Here we summarize PBE+D3(BJ) calculations in GPAW 26.7.0 of the work function and mean nearest-neighbour distance for 9 sheets that contain tellurium.

| crystal | form | work function (eV) | mean nearest-neighbour distance (Å) |
|---|---|---|---|
| MoTeSe | 2 layers | 4.6 | 2.5951 |
| WMoTe4 | 2 layers | 4.4 | 2.7342 |
| PtTe2 | turned 180°, Te over Pt | 4.2 | 2.6878 |
| Hf3Te2Se3S | single layer | 4.9 | 2.6621 |
| SnTe2 | single layer | 5.0 | 2.9482 |
| FeTe | 3 layers | 4.3 | 2.5574 |
| WTeC | 3 layers | 4.3 | 2.2882 |
| HfTe2 | single layer | 4.7 | 2.8786 |
| B2TeS2 | single layer | 3.6 | 2.0501 |

If you sort the crystals by work function, the mean nearest-neighbour distance mostly increases along with it, though a few crystals break the pattern. The trend does not hold for MoTeSe and PtTe2. With 4.6 eV against 4.2 eV, MoTeSe has the larger work function, and still its mean nearest-neighbour distance, at 2.5951 Å, is smaller than that of PtTe2, at 2.6878 Å.

A second exception is Hf3Te2Se3S against WMoTe4: Hf3Te2Se3S has the larger work function (4.9 eV against 4.4 eV), yet its mean nearest-neighbour distance of 2.6621 Å is smaller than the 2.7342 Å of WMoTe4. The mean nearest-neighbour distance spans from 2.0501 Å for B2TeS2 to 2.9482 Å for SnTe2.